We collect here the volume per atom and formation energy of 18 crystals that contain aluminium. Each value was computed with MS2 using VASP.

```
crystal                volume per atom (Å³)  formation energy (eV/atom)
AlInP2 (P-4m2)                        22.86                       −0.47
Mg2AlTl (F-43m)                       22.07                        0.11
Al2Ag2SeS3 (C2)                       21.80                       −0.76
AlAgS2 (I-42d)                        21.05                       −0.81
Al4AsP3 (Amm2)                        21.01                       −0.71
Al2Pt (antifluorite)                  17.06                       −0.86
Al2Rh (antifluorite)                  16.49                       −0.61
AlCuRu (half-Heusler)                 14.65                        0.26
AlCuAgRh (F-43m)                      13.93                       −0.22
AlTc2 (I4/mmm)                        13.76                       −0.42
AlCoCu (half-Heusler)                 13.50                        0.30
NbAl3Ni2 (P4/mmm)                     13.28                       −0.56
AlRu (CsCl type)                      13.22                       −0.66
TaAl3Ni2 (P4/mmm)                     13.18                       −0.52
Al3Ni2Pt (P4/mmm)                     12.54                       −0.75
NbAlPb2O6 (Pmm2)                      12.30                       −2.24
BeAlNi2 (Heusler)                     10.27                       −0.49
Al2B2PN3 (Pmm2)                        9.47                       −0.67
```

The formation energy ranges from −2.24 eV/atom for NbAlPb2O6 to 0.30 eV/atom for AlCoCu. The formation energy varies without a clear dependence on the volume per atom. Crystals that contain copper number 3 in this table. Their mean formation energy is 0.11 eV/atom, compared with −0.69 eV/atom for the others.